What follows are the calculated Fermi velocity and minimum optical phonon frequency of 8 crystals that contain nitrogen. The method was PBE, and the program was Quantum ESPRESSO 7.5.

| crystal | mean Fermi velocity (×10⁵ m/s) | min. optical phonon at Γ (cm⁻¹) |
|---|---|---|
| Ti2PN (R-3m) | 2.86 | 198 |
| Ni2CN (P4/mmm) | 3.39 | -382 |
| WMoSiN (Pmm2) | 3.69 | 129 |
| GaInSbN (P3m1) | 4.45 | 54 |
| V2CN (P4/mmm) | 4.47 | 201 |
| ZrN (NiAs type) | 4.59 | 170 |
| TaNbCN (P4/mmm) | 8.18 | 119 |
| ZrHfCN (P4/mmm) | 8.40 | 181 |

ZrHfCN has the highest Fermi velocity in the table. The lowest belongs to Ti2PN. The Fermi velocity and the minimum optical phonon frequency do not follow each other in any obvious way. On average, the Fermi velocity is 6.11 ×10⁵ m/s for the 4 crystals that contain carbon. For the rest, it is 3.90 ×10⁵ m/s.

Any negative value in the phonon table is an imaginary frequency in disguise. A structure with such a frequency is not stable in the form shown.